I calculated the formation energy, volume per atom, density and band gap of 11 crystals that contain sulfur with WC, using GPAW, and the values are collected below.

```
crystal               formation energy (eV/atom)  volume per atom (Å³)  density (g/cm³)  band gap (eV)
CdHgSeS (P3m1)                             -0.40                  26.9            6.553            0.0
Cd2Hg2SeS3 (P3m1)                          -0.41                  26.0            6.399            0.0
AgGaS2 (P3m1)                              -0.42                  18.5            5.418            0.7
Zn2SeS (R-3m)                              -0.48                  17.1            5.877            0.0
BeHgS2 (P6_3mc)                            -0.52                  19.3            5.878            0.8
Cd2SeS (Pmn2_1)                            -0.59                  26.3            5.301            0.6
Al2TeS2 (I4_1md)                           -0.87                  24.9            3.282            2.6
LiGaSeS (I2_12_12_1)                       -0.96                  21.6            3.608            2.5
MgZn3S4 (P-43m)                            -0.97                  20.0            3.615            2.3
Mg2Zn2SeS3 (Amm2)                          -1.07                  21.7            3.398            2.1
Mg3CdS4 (P3m1)                             -1.24                  23.1            2.819            2.2
```

CdHgSeS has the highest density in the table (6.553 g/cm³), and Mg3CdS4 has the lowest density (2.819 g/cm³). In general, where the formation energy is higher, the density tends to be higher too.

AgGaS2 and BeHgS2 go against this. AgGaS2 has the higher formation energy of the two (-0.42 eV/atom against -0.52 eV/atom), but its density of 5.418 g/cm³ is lower than the 5.878 g/cm³ of BeHgS2. Al2TeS2 and MgZn3S4 are a further exception: Al2TeS2 has the higher formation energy (-0.87 eV/atom against -0.97 eV/atom), yet its density is lower than that of MgZn3S4 (3.282 g/cm³ against 3.615 g/cm³). The mean density is 6.277 g/cm³ for the 3 crystals that contain mercury and 4.165 g/cm³ for the remaining ones.